The values in this table are calculated effective hole mass, density and effective electron mass for 8 crystals of space group P3m1 that contain tellurium, obtained with LDA as implemented in VASP. Calculations of this kind do not show whether all of these crystals can be made. Some exist only on paper.

```
crystal     hole mass (mₑ)  density (g/cm³)  electron mass (mₑ)
ZnCd5Te6              0.16              6.0               0.061
Zn5HgTe6              0.18              6.4               0.057
Zn2TeSe               0.20              5.7               0.089
Al4TeSe2S             0.30              3.6               0.525
Mg5CdTe3S3            0.33              3.7               0.184
CdPbTeSe              0.35              6.4               0.315
MgPbTeSe              0.43              5.5               0.384
Mo2TeSeS2             1.02              6.7               0.568
```

The effective hole mass and the density show no clear relation in this table. The density is highest for Mo2TeSeS2 (6.7 g/cm³) and lowest for Al4TeSe2S (3.6 g/cm³). Splitting the table gives a mean density of 4.7 g/cm³ for the 3 crystals that contain sulfur and 6.0 g/cm³ for all others.